## Calculation record: minimum direct gap and electron affinity of films that contain gallium

For 17 films that contain gallium, the minimum direct gap and electron affinity were calculated with LDA, using VASP, and are listed below. All calculations start from structures relaxed earlier with PBEsol.

| crystal | crystal structure | film | minimum direct gap (eV) | electron affinity (eV) |
|---|---|---|---|---|
| Al5GaN6(10-10) | P31m | 9.4 Å | 2.820 | 3.3 |
| GaAlN2(11-20) | P3m1 | 9.4 Å | 2.308 | 3.8 |
| Sc2Al3GaN6(10-10) | – | 9 Å, Sc at the surface | 2.130 | 2.0 |
| GaN(10-10) | wurtzite | 5.5 Å | 1.969 | 4.2 |
| ScGaN2(11-20) | P3m1 | 10.1 Å | 1.933 | 2.8 |
| LiGaS2(110) | Pna2_1 | 10.1 Å | 1.762 | 3.7 |
| Ga5In3Bi2N10(11-20) | – | 8 Å, Bi at the surface | 1.428 | 3.5 |
| Ga2SbAs(11-20) | R3m | 4.2 Å | 1.399 | 4.1 |
| GaSb(11-20) | wurtzite | 8.6 Å | 1.220 | 4.1 |
| AlGaPN(11-20) | P3m1 | 5.3 Å | 1.177 | 4.7 |
| Al4GaAs5(100) | Imm2 | 8.0 Å | 1.065 | 4.4 |
| AlGaInAs3(11-20) | P3m1 | 10.3 Å | 0.978 | 4.5 |
| GaInTe5(100) | I-4 | 11.9 Å | 0.945 | 4.6 |
| GaTlTe2(101) | I4/mcm | 10.5 Å | 0.845 | 4.4 |
| GaAgBrN(11-20) | R3m | 10.0 Å | 0.660 | 5.8 |
| GaIn2As3(100) | I-4m2 | 6.3 Å | 0.653 | 4.9 |
| GaBSb2(11-20) | R3m | 8.0 Å | 0.646 | 4.6 |

The electron affinity and the minimum direct gap tend to move in opposite directions: where the electron affinity is larger, the minimum direct gap is mostly smaller. AlGaPN(11-20) and GaTlTe2(101) depart from this tendency. The electron affinity of AlGaPN(11-20) is larger (4.7 eV against 4.4 eV), but its minimum direct gap is larger (1.177 eV against 0.845 eV).